# Computed transverse speed of sound, volume per atom and longitudinal speed of sound for crystals of space group Imm2

This table gives calculated transverse speed of sound, volume per atom and longitudinal speed of sound for 13 crystals of space group Imm2. The calculations used LDA and were run in CP2K 2026.2. The mean atomic mass is not a calculated result but follows directly from the chemical formula.

\begin{tabular}{lrrrr}
\hline
crystal & transverse speed of sound (km/s) & volume per atom (Å³) & longitudinal speed of sound (km/s) & mean atomic mass (u) \\
\hline
Al2InSb3 & 2.42 & 30.01 & 4.31 & 89.0 \\
Al2GaSb2As & 2.76 & 26.14 & 4.81 & 73.7 \\
ZnCd2Se3 & 1.89 & 25.47 & 3.92 & 87.9 \\
Mg3Se2S & 2.44 & 24.69 & 5.06 & 43.8 \\
ZnCd4Se2S3 & 1.96 & 24.26 & 4.14 & 76.9 \\
Si3Ge5Sn2 & 3.21 & 22.96 & 5.32 & 68.5 \\
ZnCd2S3 & 2.20 & 22.33 & 4.60 & 64.4 \\
In4BAsP4 & 2.48 & 22.26 & 4.87 & 66.9 \\
Al3As2P & 3.65 & 21.52 & 6.42 & 43.6 \\
Al3AsP2 & 4.03 & 20.74 & 7.10 & 36.3 \\
Si2Ge2SnC & 3.75 & 18.35 & 6.22 & 55.4 \\
Al3P2N & 4.81 & 16.07 & 8.49 & 26.2 \\
Al3PN2 & 5.29 & 12.74 & 9.25 & 23.3 \\
\hline
\end{tabular}

Crystals with a higher transverse speed of sound generally have a higher longitudinal speed of sound as well. Compared with Mg3Se2S, Al2GaSb2As has a higher transverse speed of sound (2.76 km/s versus 2.44 km/s) but a lower longitudinal speed of sound (4.81 km/s versus 5.06 km/s), contrary to the general pattern.

From calculations alone, it cannot be told whether all of these crystals can be made, and a number of them exist only on paper.